This table gives the bulk modulus and mean nearest-neighbour distance of 18 crystals that contain lithium. Every value was computed with LDA using GPAW.

```
crystal	structure	bulk modulus (GPa)	mean nearest-neighbour distance (Å)
CaLi2	cubic Laves	18	3.19
Li3Mg	Fm-3m	21	2.91
CsLiSe	P4/nmm	25	2.91
Li2Y	cubic Laves	28	3.02
Li3Ag	Fm-3m	33	2.71
K2Li2SeS	Imma	33	2.72
Li2AlGaTe4	I-4	33	2.62
NaLiSe	P4/nmm	35	2.65
LiYTe2	R-3m	40	2.97
SrLiAs	P-6m2	45	2.75
LiAlSn	half-Heusler	51	2.73
LiZn	Fd-3m	56	2.57
LiAlGe	half-Heusler	64	2.56
LiHgP	half-Heusler	66	2.60
LiMgAgSn	F-43m	66	2.84
Li3HF2	C2/c	68	1.97
LiZrSiP	P4/nmm	113	2.52
Li4Zn4PN3	P-43m	115	2.15
```

Among all entries, CaLi2 shows the largest mean nearest-neighbour distance (3.19 Å) and Li3HF2 the smallest (1.97 Å). Sorting by bulk modulus shows a tendency: the higher the bulk modulus, the smaller the mean nearest-neighbour distance, with some departures.

Consider LiMgAgSn and Li2AlGaTe4. Although the bulk modulus of LiMgAgSn is higher (66 GPa against 33 GPa), its mean nearest-neighbour distance is larger: 2.84 Å against 2.62 Å. The comparison of LiYTe2 with Li3Ag runs against the tendency too: bulk modulus is 40 GPa for LiYTe2 and 33 GPa for Li3Ag, so LiYTe2 has the higher bulk modulus, but mean nearest-neighbour distance is 2.97 Å for LiYTe2 and 2.71 Å for Li3Ag, which makes it larger for LiYTe2.